# Crystals of three elements and their calculated density, mean nearest-neighbour distance and band gap

The following table gives density, mean nearest-neighbour distance and band gap for 14 crystals of three elements. The values were obtained from PBE+D3(BJ) calculations performed with CP2K. The values of mean atomic mass derive from the composition, not from the calculations.

```
crystal,mean atomic mass (u),density (g/cm³),mean nearest-neighbour distance (Å),band gap (eV)
Ba3AsN (Pm-3m),100.18,5.1,2.952,0.0
CuAuSn8 (C222),121.02,8.1,2.818,0.0
In5Sb4As (R3m),113.61,5.5,2.784,0.0
Na3LiCl4 (Pm-3m),27.21,2.2,2.736,5.4
Na3SbSe4 (I-43m),63.33,4.1,2.725,0.7
Ga3AsP2 (Imm2),57.67,4.5,2.377,1.2
Cu2PI (P3m1),71.24,5.5,2.310,0.0
Na2AgN (P4/mmm),41.96,3.0,2.211,0.0
B2BiAs (P-4m2),76.38,7.5,2.178,0.4
GaAuO2 (P4mm),74.67,9.4,2.071,0.0
GaInN2 (P-4m2),53.14,6.4,2.034,0.2
GeSnO4 (P-42_1m),42.56,6.4,1.947,0.5
AlB3N4 (Cm),14.43,3.4,1.599,4.7
AlB3N4 (Pmm2),14.43,2.3,1.499,2.4
```

The table shows mean atomic mass and band gap moving in opposite directions: where the mean atomic mass is higher, the band gap is mostly smaller. The tendency does not hold for B2BiAs compared with Na2AgN. Although the mean atomic mass of B2BiAs is higher, 76.38 u as opposed to 41.96 u, its band gap of 0.4 eV is larger than the 0.0 eV of Na2AgN. Averaged over the 3 crystals that contain boron, the band gap is 2.5 eV. For the remaining crystals the mean is 0.7 eV.